## Computed shear modulus, longitudinal speed of sound and minimum direct gap of crystals that contain lanthanum

The following table reports calculated values of the shear modulus, longitudinal speed of sound and minimum direct gap for 11 crystals that contain lanthanum, obtained at the PBEsol level in GPAW 26.7.0.

```
crystal              shear modulus (GPa)  longitudinal speed of sound (km/s)  minimum direct gap (eV)
LaMg2TaO6 (R-3)                     79.1                                6.62                    4.320
LaYCl6 (P-6)                        20.8                                4.26                    4.024
LaLuO3 (P-3m1)                      31.0                                4.63                    3.953
Cs2NaLaCl6 (P4/mmm)                  9.7                                3.17                    3.863
La2LuScO6 (P-6m2)                   60.7                                5.91                    3.353
LaLuO3 (P6_3/mmc)                   59.8                                5.39                    3.169
LaTlS2 (R-3m)                       22.9                                3.56                    2.330
CsLaSe2 (R-3m)                      18.9                                3.43                    2.319
LaLuO3 (P-6m2)                      39.5                                5.17                    2.027
CsLaTe2 (R-3m)                      14.4                                2.96                    1.934
LaScO3 (P-6m2)                      37.7                                6.30                    1.922
```

The data suggest that the longitudinal speed of sound is generally higher in crystals whose shear modulus is higher. One departure from the trend concerns LaLuO3 (P6_3/mmc) and LaScO3. Although the shear modulus of LaLuO3 (P6_3/mmc) is higher, at 59.8 GPa compared with 37.7 GPa, its longitudinal speed of sound is lower, 5.39 km/s against 6.30 km/s.